The values in the table were not taken from experiment but calculated with LDA in SIESTA: they gave the formation energy and mean nearest-neighbour distance of 11 crystals of three elements.

\begin{tabular}{lrr}
\hline
crystal & formation energy (eV/atom) & mean nearest-neighbour distance (Å) \\
\hline
V6Bi3Sb (R3m) & 0.0986 & 2.65 \\
Ga2Pb2Te5 (P-3m1) & -0.2150 & 2.96 \\
TiNiGe2 (Pmn2\_1) & -0.3721 & 2.43 \\
GaIn3N4 (Cm) & -0.4596 & 2.03 \\
SnSeS (P2\_1/m) & -0.4891 & 2.63 \\
NiIrSi4 (C2/m) & -0.5348 & 2.34 \\
TiMo3Se8 (Pmm2) & -0.7857 & 2.52 \\
ScInSe3 (P6\_3/mmc) & -1.0088 & 2.62 \\
YAl5N6 (P3m1) & -1.8058 & 1.91 \\
CaPdO2 (P4/mmm) & -2.0437 & 2.11 \\
CaMnO3 (Pnma) & -2.7710 & 1.96 \\
\hline
\end{tabular}

Reading down the column, we found the highest formation energy for V6Bi3Sb (0.0986 eV/atom) and the lowest formation energy for CaMnO3 (-2.7710 eV/atom). The table showed a tendency for the formation energy to be higher in crystals whose mean nearest-neighbour distance was larger. One exception was ScInSe3. Its mean nearest-neighbour distance of 2.62 Å was larger than the 2.03 Å of GaIn3N4, but its formation energy of -1.0088 eV/atom was lower than the -0.4596 eV/atom of GaIn3N4.